Computed volume per atom and density across crystals that contain indium

Calculated volume per atom and density for 11 crystals that contain indium (PBE, ABINIT). The mean atomic mass needs no calculation beyond the formula.

```
crystal    structure  volume per atom (Å³)  density (g/cm³)  mean atomic mass (u)
NbIn3          Fm-3m                  22.9              7.9                   109
GaIn3As4       P-43m                  28.1              5.3                    89
In2AsP         P-4m2                  28.0              5.0                    84
InAgPCl        P-6m2                  26.5              4.5                    72
In2PN           P3m1                  21.0              5.4                    69
InB3As4        P-43m                  17.5              5.3                    56
ScIn3N4        P-43m                  15.7              5.9                    56
AlIn3N4           Cm                  14.6              6.1                    53
ScInN2          R-3m                  12.3              6.4                    47
GaInO3          R-3c                  11.2              6.9                    47
ScGa2InN4       P3m1                  13.6              5.4                    44
```

Most crystals with a higher mean atomic mass have a larger volume per atom too, but the trend is not strict. The trend fails for NbIn3 and In2AsP. Although the mean atomic mass of NbIn3 is higher (109 u, against 84 u), its volume per atom is smaller, at 22.9 Å³ against 28.0 Å³. Taking only the 3 crystals that contain phosphorus gives a mean volume per atom of 25.2 Å³. All other entries give 17.0 Å³. Of all entries, GaIn3As4 shows the largest volume per atom (28.1 Å³) and GaInO3 the smallest (11.2 Å³).